### Crystals of space group Cccm: calculated lattice parameter a and lattice parameter b

Each of the 9 crystals of space group Cccm in the table was calculated with PBEsol in GPAW, and the columns give the resulting lattice parameter a and lattice parameter b.

| crystal | a (Å) | b (Å) |
|---|---|---|
| Sc2GeTe4 | 8.282 | 11.534 |
| YSc2InN4 | 6.516 | 9.247 |
| Zr2HfTiN4 | 6.313 | 8.913 |
| ZnGa2S4 | 6.020 | 9.675 |
| Ga2CdS4 | 6.019 | 9.845 |
| SrGa2S4 | 6.019 | 10.348 |
| CaGa2S4 | 6.006 | 9.992 |
| MgGa2S4 | 6.000 | 9.670 |
| In3Ni2Au | 5.288 | 9.427 |

Across the table, knowing the lattice parameter b of a crystal says little about its lattice parameter a. Replacing one element by the next in its group raises the lattice parameter a at each step: MgGa2S4 6.000 Å, CaGa2S4 6.006 Å, SrGa2S4 6.019 Å.